Crystals of space group Fmmm: formation energy and mean nearest-neighbour distance

Calculated values of formation energy and mean nearest-neighbour distance follow for 18 crystals of space group Fmmm. Method: PBEsol. Program: the unnamed code. Note on the mass column: it is taken from the formula and was not calculated. These calculations do not show whether all of these crystals can be made. Some exist only on paper.

\begin{tabular}{lrrr}
\hline
crystal & formation energy (eV/atom) & mean nearest-neighbour distance (Å) & mean atomic mass (u) \\
\hline
TaMoSi & -0.458 & 2.5511 & 101.7 \\
Ca2LiMg2B3N6 & -1.021 & 1.6971 & 18.0 \\
Ti3TaMn4 & -0.297 & 2.5596 & 68.0 \\
Sc3GaN4 & -1.542 & 2.1824 & 32.6 \\
W3Mo2 & 0.001 & 2.7149 & 148.7 \\
Ti3NbMn4 & -0.270 & 2.5564 & 57.0 \\
HfTaSi & -0.703 & 2.6427 & 129.2 \\
Ni3CuO4 & -0.822 & 1.8670 & 38.0 \\
TaW6 & -0.038 & 2.7252 & 183.4 \\
In3Ru2Pb & 0.087 & 2.7481 & 125.6 \\
TiMnB & -0.503 & 2.2220 & 37.9 \\
Fe2Co & 0.010 & 2.4156 & 56.9 \\
Cs2AgAuO2 & -0.828 & 2.3205 & 100.4 \\
Ta3W2 & -0.033 & 2.7385 & 182.1 \\
MgAl3B8 & -0.116 & 1.9502 & 16.0 \\
Sr3Ca3Nb2O8 & -2.358 & 2.3600 & 43.6 \\
Ti3Mn4Mo & -0.281 & 2.5367 & 57.4 \\
WMo2 & -0.003 & 2.7114 & 125.2 \\
\hline
\end{tabular}

Sorting by formation energy roughly sorts by mean nearest-neighbour distance too. A higher formation energy mostly means a larger mean nearest-neighbour distance. The trend fails for MgAl3B8 and HfTaSi. Of the two, MgAl3B8 has the higher formation energy, at -0.116 eV/atom against -0.703 eV/atom. Yet its mean nearest-neighbour distance of 1.9502 Å is smaller than the 2.6427 Å of HfTaSi. The formation energy of In3Ru2Pb is the highest in the set (0.087 eV/atom). The formation energy of Sr3Ca3Nb2O8 is the lowest (-2.358 eV/atom). With -0.822 eV/atom and -0.828 eV/atom, Ni3CuO4 and Cs2AgAuO2 match in formation energy. In mean nearest-neighbour distance they differ, at 1.8670 Å and 2.3205 Å. Mean formation energy: -1.336 eV/atom for the 3 crystals that contain oxygen, -0.344 eV/atom for the rest.